We ran PBEsol calculations in the unnamed plane-wave code for 13 point defects in crystals that contain tantalum and report their substitution energy and gap between filled and empty levels in the following table.

```
crystal   crystal structure                                                               defect  substitution energy (eV)  gap between filled and empty levels (eV)
TaNbN2               Cmc2_1                                           Hf-doped, cell of 32 atoms                    -0.264                                       0.0
Y3TaO7                 Cmcm                                           La-doped, cell of 44 atoms                    -0.126                                       3.6
ScTaO4                 P2/c                                            Y-doped, cell of 24 atoms                    -0.123                                       4.2
Ta3S5                    P1                                           Cl-doped, cell of 32 atoms                     0.439                                       0.0
Ta3N5                  Cmcm                                            V-doped, cell of 48 atoms                     1.509                                       1.0
TaNbP2                 Imm2                                           Si-doped, cell of 36 atoms                     1.546                                       0.0
TaSeS                     –                                    As-doped, sheet, cell of 36 atoms                     1.678                                       0.0
Ta2O5                  Cmmm  Ti-doped, +0.8% biaxial strain in the (001) plane, cell of 42 atoms                     1.843                                       0.0
YTaO4                  C2/c                                           Mo-doped, cell of 24 atoms                     3.730                                       0.2
Ba4Ta2O9             P6_3/m                                           Mo-doped, cell of 30 atoms                     3.731                                       0.1
GdTaO4                 C2/c                                           Cl-doped, cell of 24 atoms                     4.839                                       0.0
TaAlO4                 C2/m                                            P-doped, cell of 36 atoms                     8.455                                       0.8
TaInO4                 P2/c                                           Ir-doped, cell of 24 atoms                     8.630                                       0.0
```

For these crystals, knowing the gap between filled and empty levels tells you little about the substitution energy. At the top of the range in substitution energy sits Ir-doped TaInO4 with 8.630 eV, and at the bottom Hf-doped TaNbN2 with -0.264 eV.